**Computed bulk modulus, density of states near the Fermi level and mean nearest-neighbour distance of crystals of space group P3m1**

The following table holds the bulk modulus, density of states near the Fermi level and mean nearest-neighbour distance of 13 crystals of space group P3m1. All values come from calculations with r2SCAN in the unnamed code. Calculations of this kind leave open whether each crystal can actually be made, and some of the crystals exist only on paper.

```
crystal	bulk modulus (GPa)	DOS within 0.2 eV of the Fermi level (states/eV per atom)	mean nearest-neighbour distance (Å)
Ga2PN	116.31	0.06	2.0668
In3AsPN	73.77	0.09	2.3841
GeSnPb4	34.46	0.20	2.8481
Hf3Al2WC2	162.35	0.28	2.3807
Al2CuPt	139.47	0.32	2.5361
TaVC	249.88	0.32	2.0894
TiTa3Al2C2	193.74	0.32	2.3275
VSiC2	218.42	0.37	1.9034
TiAl2W3C2	200.85	0.39	2.2737
Ta2VWC2	271.93	0.40	2.1237
TiNb2GeC4	184.37	0.43	2.0418
AlNiRh	195.56	0.54	2.4659
NbMoN	260.62	0.62	2.1313
```

The bulk modulus is highest for Ta2VWC2, at 271.93 GPa, and lowest for GeSnPb4, at 34.46 GPa. In most cases a higher density of states near the Fermi level comes with a higher bulk modulus. A comparison of TiNb2GeC4 and TaVC runs against this tendency. TiNb2GeC4 has the higher density of states near the Fermi level of the two (0.43 states/eV per atom against 0.32 states/eV per atom), while its bulk modulus (184.37 GPa) is lower than that of TaVC (249.88 GPa). Grouping the 3 crystals that contain vanadium gives a mean bulk modulus of 246.74 GPa. Outside this group the mean is 156.15 GPa.